We calculate the electron affinity, minimum direct gap and ionisation energy of 6 sheets that contain selenium with WC, using PySCF, and collect the results below. The structures are relaxed with PBE+D3(BJ) first and then used as they are.

```
crystal                     form  electron affinity (eV)  minimum direct gap (eV)  ionisation energy (eV)
MoSe2                   4 layers                     4.2                    1.497                    5.01
TiSe2    turned 180°, Se over Ti                     5.7                    0.628                    5.93
HfSe2                   4 layers                     5.2                    1.378                    5.61
PtSnSe4                 2 layers                     4.6                    0.899                    5.26
WSe2                    2 layers                     3.7                    1.631                    4.93
PtSe2       parallel, Se over Se                     4.5                    0.978                    5.29
```

The ionisation energy and the electron affinity mostly increase together across the table. PtSe2 and PtSnSe4 go the other way. PtSe2 has the higher ionisation energy, 5.29 eV against 5.26 eV, and still its electron affinity is smaller, 4.5 eV against 4.6 eV. The electron affinity ranges from 3.7 eV for WSe2 up to 5.7 eV for TiSe2.